# Computed values of density, minimum direct gap and volume per atom: crystals of four elements

This table contains calculated density, minimum direct gap and volume per atom for 9 crystals of four elements. Method: PBEsol. Program: Quantum ESPRESSO 7.5. Unlike the other quantities, the mean atomic mass requires no calculation beyond the formula.

| crystal | structure | density (g/cm³) | minimum direct gap (eV) | volume per atom (Å³) | mean atomic mass (u) |
|---|---|---|---|---|---|
| SrAl2B2S7 | R32 | 2.0 | 2.4 | 26.291 | 32 |
| MgSiP2O8 | Amm2 | 3.3 | 3.6 | 10.267 | 20 |
| Al3InAs3P | Cm | 4.0 | 1.4 | 23.384 | 56 |
| BaMgTi2O6 | R3m | 4.8 | 2.6 | 12.282 | 35 |
| SrCaZr2O6 | P4mm | 4.8 | 3.5 | 14.110 | 41 |
| GaIn3Cu4O8 | C2/m | 6.4 | 0.6 | 12.885 | 50 |
| ScAl2BiO6 | R3 | 6.5 | 3.0 | 10.343 | 40 |
| SrTaNO2 | P4mm | 7.9 | 1.0 | 13.186 | 63 |
| Ti4NiPt3Ge4 | R3m | 9.4 | 1.2 | 16.611 | 94 |

- The largest minimum direct gap in the table belongs to MgSiP2O8 (3.6 eV), the smallest minimum direct gap to GaIn3Cu4O8 (0.6 eV).
- The table shows a tendency for the mean atomic mass to be lower in crystals whose minimum direct gap is larger.
- Against the trend, SrCaZr2O6, although its minimum direct gap (3.5 eV) is larger than that of SrAl2B2S7 (2.4 eV), has a mean atomic mass of 41 u, which is higher than the 32 u of SrAl2B2S7.